For 11 crystals of space group P4/mbm, I computed the density of states near the Fermi level and mean nearest-neighbour distance with the unnamed code at the r2SCAN level, and the results are collected in the following table.

```
crystal   DOS within 0.2 eV of the Fermi level (states/eV per atom)  mean nearest-neighbour distance (Å)
Hf3Ga2                                                         1.00                               2.6820
Th3Pb2                                                         0.89                               3.2428
Th3Ge2                                                         0.83                               2.9693
Th3Si2                                                         0.79                               2.8742
LiY2Si2                                                        0.57                               2.7030
Ti2RuSi2                                                       0.55                               2.4533
Ti2PdSi2                                                       0.48                               2.4499
Zr2TaGe2                                                       0.39                               2.6570
Zr2TaSi2                                                       0.38                               2.5918
LiHg2Si2                                                       0.36                               2.5720
Sc2AlSi2                                                       0.30                               2.5459
```

The mean nearest-neighbour distance ranges from 2.4499 Å for Ti2PdSi2 to 3.2428 Å for Th3Pb2. As a tendency, the density of states near the Fermi level and the mean nearest-neighbour distance rise together: the crystals whose density of states near the Fermi level is higher are mostly those whose mean nearest-neighbour distance is larger. Ti2RuSi2 does not fit this tendency: its density of states near the Fermi level is higher than that of Zr2TaSi2 (0.55 states/eV per atom against 0.38 states/eV per atom), yet its mean nearest-neighbour distance is smaller (2.4533 Å against 2.5918 Å).